**Crystals of four elements: degree of spin polarisation near the Fermi level and density**

Values of degree of spin polarisation near the Fermi level and density for 8 crystals of four elements. They were calculated in VASP with PBE.

```
crystal,degree of spin polarisation (%),density (g/cm³)
Ca2TiCrO6 (P4/mmm),99,4.1
LaTiAl2O6 (P-3m1),100,4.7
KTi2TaO6 (P4mm),69,4.8
KLaMoO4 (I4mm),47,5.6
PrVSO2 (P4/mmm),87,5.8
BaMnBiP (I4/mmm),12,6.4
Co2Ni2SiGe (P-6m2),18,8.2
MnCoNiSn (F-43m),46,8.8
```

There is a tendency here. Crystals with a higher degree of spin polarisation near the Fermi level usually have a lower density. MnCoNiSn goes against this: its degree of spin polarisation near the Fermi level is higher than that of BaMnBiP (46 % against 12 %), yet its density is higher (8.8 g/cm³ against 6.4 g/cm³).